Using GPAW with HSE06@PBE, I obtained ionisation energy and electron affinity for 13 films with (010) faces. These are listed in the table. For the structures, I used those obtained earlier by relaxation with PBE.

```
crystal           crystal structure              film  ionisation energy (eV)  electron affinity (eV)
AlGaIn2N4(010)                   Cm             8.4 Å                     6.2                    4.32
SiO2(010)                    Pna2_1            10.7 Å                     9.5                    3.90
Zn3HgS4(010)                     Cm             5.9 Å                     6.8                    3.73
SiGe(010)                      Pmm2  21.8 Å, H-capped                     4.8                    3.46
Ta2O5(010)                     Pmmn            19.7 Å                     6.8                    3.94
ZnBe3TeSe2S(010)                 Cm             7.6 Å                     6.6                    3.82
Ga3AsP2(010)                   Imm2            11.8 Å                     5.5                    3.87
SiGeO4(010)                    Cmmm            12.4 Å                     9.2                    5.28
ZrO2(010)                    P2_1/c            10.5 Å                     4.9                    1.34
HfSiO4(010)                    Cmmm             6.6 Å                     8.6                    4.62
Si3Ge(010)                     Imm2   6.4 Å, H-capped                     5.0                    3.48
Si3GeO8(010)                   Cmmm             9.1 Å                     8.9                    4.90
ZnSb(010)                      Pbca             7.8 Å                     4.9                    4.24
```

I find the largest electron affinity for SiGeO4(010) (5.28 eV) and the smallest for ZrO2(010) (1.34 eV). In most cases I see a larger electron affinity go along with a higher ionisation energy. This does not hold for Zn3HgS4(010) and ZnSb(010). Although Zn3HgS4(010) has the higher ionisation energy (6.8 eV against 4.9 eV), its electron affinity of 3.73 eV is smaller than that of ZnSb(010), 4.24 eV.